Mean nearest-neighbour distance and formation energy of 18 crystals that contain germanium, from r2SCAN calculations in VASP 6.6.1.

| crystal | mean nearest-neighbour distance (Å) | formation energy (eV/atom) |
|---|---|---|
| Si4Ge3Sn2C3 (Cm) | 2.087 | 0.38 |
| Si6Ge3Sn2C (Cm) | 2.284 | 0.27 |
| ZrSi3Ge2C2 (Amm2) | 2.055 | 0.16 |
| ZnCu2Ge (Heusler) | 2.590 | 0.13 |
| SiGe2Sn (I-42d) | 2.468 | 0.04 |
| Si5Ge11 (P3m1) | 2.413 | 0.03 |
| Si3Ge5 (P-43m) | 2.410 | 0.01 |
| Hg2GeSnP4 (I-4) | 2.421 | 0.00 |
| ZrSi3Ge3C (P3m1) | 2.234 | -0.05 |
| MgMn6Ge6 (P6/mmm) | 2.550 | -0.14 |
| Cu2HgGeTe3S (Cm) | 2.450 | -0.19 |
| Li2GeN2 (I4/mmm) | 1.840 | -0.23 |
| CuGeAsS (R3m) | 2.282 | -0.28 |
| Ir4SiGe (R-3m) | 2.436 | -0.29 |
| ZrRu3Si2Ge2 (Pm) | 2.463 | -0.36 |
| La2Zn6GeSn2 (Amm2) | 2.690 | -0.44 |
| HfTiSiGe (Pm) | 2.569 | -0.74 |
| Sr2MgGe2O7 (P-42_1m) | 1.903 | -2.65 |

Between formation energy and mean nearest-neighbour distance there is no clear trend in these data.